What follows are the calculated formation energy, minimum direct gap, density and mean nearest-neighbour distance of 9 crystals that contain silver. The method was PBE, and the program was the unnamed code.

| crystal | structure | formation energy (eV/atom) | minimum direct gap (eV) | density (g/cm³) | mean nearest-neighbour distance (Å) |
|---|---|---|---|---|---|
| LaAgSO | P4/nmm | -2.00 | 1.33 | 6.43 | 2.54 |
| VAgO3 | Fd-3m | -1.49 | 1.04 | 5.54 | 2.01 |
| ScAgSO | I-4m2 | -1.39 | 1.15 | 5.07 | 2.35 |
| AgReO4 | I4_1/a | -1.29 | 2.52 | 6.58 | 1.88 |
| SrCaAg4O4 | C2 | -1.17 | 1.42 | 5.47 | 2.14 |
| Mg2InAgSe4 | Cm | -0.82 | 0.27 | 4.36 | 2.59 |
| CsAgO | I4/mmm | -0.78 | 1.46 | 4.99 | 2.39 |
| KIn2AgSe4 | I-4 | -0.61 | 0.59 | 4.47 | 2.71 |
| Ag2GeS3 | Cc | -0.23 | 0.30 | 4.64 | 2.34 |

The minimum direct gap spans a range from 0.27 eV for Mg2InAgSe4 to 2.52 eV for AgReO4. Crystals with a higher density tend to have a larger minimum direct gap as well. The tendency does not hold for VAgO3 and CsAgO. Of the two, VAgO3 has the higher density, at 5.54 g/cm³ compared with 4.99 g/cm³. But its minimum direct gap of 1.04 eV is smaller than the 1.46 eV of CsAgO.